Computed formation energy, density and mean nearest-neighbour distance for crystals that contain molybdenum

The formation energy, density and mean nearest-neighbour distance shown here for 12 crystals that contain molybdenum were not measured but calculated, with PBEsol as implemented in Quantum ESPRESSO. The column for the mean atomic mass was determined by the formula of each compound, not by the calculations.

```
crystal      structure  formation energy (eV/atom)  mean atomic mass (u)  density (g/cm³)  mean nearest-neighbour distance (Å)
W2MoTeO12           P1                     -1.7740                  49.0              6.1                               1.8272
Hf3Ti3Mo2N4         C2                     -1.1757                  77.2              9.6                               2.0602
Hf2WMoN4         P-6m2                     -1.0163                  86.6             13.6                               2.1698
HfMo2N3          P-6m2                     -0.8882                  68.7             11.0                               2.1881
Mo6SnS8            R-3                     -0.7576                  63.4              5.9                               2.4167
Cr4MoN5          P-6m2                     -0.6812                  37.4              7.5                               2.0238
CrMo2N3            R32                     -0.6320                  47.7              8.6                               2.0674
W3Mo5N8          P-6m2                     -0.5426                  71.5             12.0                               2.1468
W3MoSi8           Immm                     -0.4880                  72.7              9.0                               2.5916
TiAl2Mo3C2        P3m1                     -0.4031                  51.7              6.6                               2.2580
TiAl2Mo           Amm2                     -0.2473                  49.4              5.4                               2.7185
MoB            WC type                      0.0370                  53.4              8.0                               2.2571
```

Among these crystals, W2MoTeO12 had the smallest mean nearest-neighbour distance (1.8272 Å) and TiAl2Mo the largest (2.7185 Å). On the whole, the formation energy increased with the mean nearest-neighbour distance, so that crystals with a larger mean nearest-neighbour distance mostly had a higher formation energy. An exception to this tendency was Hf2WMoN4: its mean nearest-neighbour distance was larger than that of Cr4MoN5 (2.1698 Å against 2.0238 Å), yet its formation energy was lower (-1.0163 eV/atom against -0.6812 eV/atom).